The table lists the distance to the site's neighbours and maximum gap near the Fermi level of 15 point defects in crystals that contain zinc. The values were calculated with PBE in the unnamed code.

| crystal | crystal structure | defect | mean distance to neighbours (Å) | max. gap near the Fermi level (eV) |
|---|---|---|---|---|
| Mg2ZnCdTe4 | P1 | Sb-doped, cell of 32 atoms | 3.080 | 0.8 |
| Y3ZnTlP4 | P-43m | Mg-doped, cell of 36 atoms | 2.793 | 1.0 |
| Zn3CdSeS3 | Cm | Sb-doped, +1.6% biaxial strain in the (001) plane, cell of 32 atoms | 2.618 | 0.6 |
| ZnS | P6_3mc | Cl-doped, cell of 36 atoms | 2.592 | 1.7 |
| Zn3Hg2PbSe6 | Cm | 5.56% As | 2.468 | 1.0 |
| ZnCdAs4 | F222 | P-doped, cell of 24 atoms | 2.457 | 0.2 |
| Zn2Cd2TeSe3 | Pmm2 | P-doped, cell of 32 atoms | 2.413 | 0.5 |
| Mg2ZnO3 | P-3m1 | F-doped, cell of 24 atoms | 2.273 | 2.3 |
| Mg3ZnO4 | R-3m | H-doped, cell of 72 atoms | 2.245 | 3.1 |
| MgZnSn4O10 | Amm2 | In-doped, cell of 48 atoms | 2.189 | 1.2 |
| MgZn3O4 | Cm | Mn-doped, cell of 32 atoms | 2.040 | 0.5 |
| ZnO | wurtzite | N-doped, cell of 36 atoms | 1.955 | 0.6 |
| ZnPt3O6 | Cmmm | Co-doped, cell of 40 atoms | 1.947 | 0.6 |
| V2ZnO6 | C2 | Ti-doped, cell of 36 atoms | 1.782 | 2.3 |
| MgZnSi2N4 | P2_1 | O-doped, cell of 32 atoms | 1.735 | 2.9 |

The maximum gap near the Fermi level does not follow the distance to the site's neighbours in any clear way here.